### Calculated values for crystals that contain barium: density and shear modulus

For 6 crystals that contain barium, the density and shear modulus were computed with SIESTA using revPBE. The values are collected in the table below. The mean atomic mass is not a calculated result. It follows directly from the chemical formula. Volumes from revPBE tend to be slightly larger than measured ones, which makes the densities slightly too low.

```
crystal,density (g/cm³),shear modulus (GPa),mean atomic mass (u)
BaSr3 (Fm-3m),3.046,12.0,100.0
BaSr (CsCl type),3.340,13.5,112.5
Ba3Sr (Fm-3m),3.637,14.4,124.9
BaZrO3 (cubic perovskite),5.976,89.8,55.3
Ba2TiPbO6 (P4/mmm),6.896,78.2,62.6
BaTaO3 (cubic perovskite),8.560,89.8,73.3
```

Where the shear modulus is higher, the density is usually higher too. A comparison of BaZrO3 with Ba2TiPbO6 runs the other way. With 89.8 GPa against 78.2 GPa, the shear modulus of BaZrO3 is higher, while its density, 5.976 g/cm³ against 6.896 g/cm³, is lower. The 3 crystals that contain oxygen have a mean shear modulus of 85.9 GPa, compared with 13.3 GPa for the rest.